### Band gaps for a set of crystals that contain silicon

The table below lists the band gaps of 11 crystals that contain silicon, calculated with SCAN in GPAW 26.7.0. Before these calculations, the structures had been relaxed with PBE. The mean atomic mass is given by the formula alone, so it is not a calculated result.

```
crystal   structure  band gap (eV)  mean atomic mass (u)
TiSi2C3        P3m1           1.12                  23.3
NbSiC2       P6_3mc           0.00                  36.3
HfSi2O6          C2           5.53                  36.7
TaSi2C3        P3m1           0.00                  45.5
MgSiN2         P3m1           1.97                  20.1
Si7Ge5         P3m1           0.42                  46.6
SiO2          Fd-3m           5.96                  20.0
SiGe2Sn         R3m           0.00                  73.0
SiO2         C222_1           6.13                  20.0
SiGe3Pb2       P3m1           0.00                 110.1
Co3NiSi8       Pmmm           0.00                  38.3
```

MgSiN2 and SiO2 (C222_1) have nearly the same mean atomic mass (20.1 u and 20.0 u), but clearly different band gaps: 1.97 eV against 6.13 eV. On the whole, the band gap tends to be smaller where the mean atomic mass is higher. Compare Si7Ge5 and NbSiC2: the mean atomic mass is higher for Si7Ge5 (46.6 u, against 36.3 u), but the band gap is larger (0.42 eV, against 0.00 eV). Taking the 3 crystals that contain oxygen on their own, their band gap averages 5.87 eV, against 0.44 eV for the rest.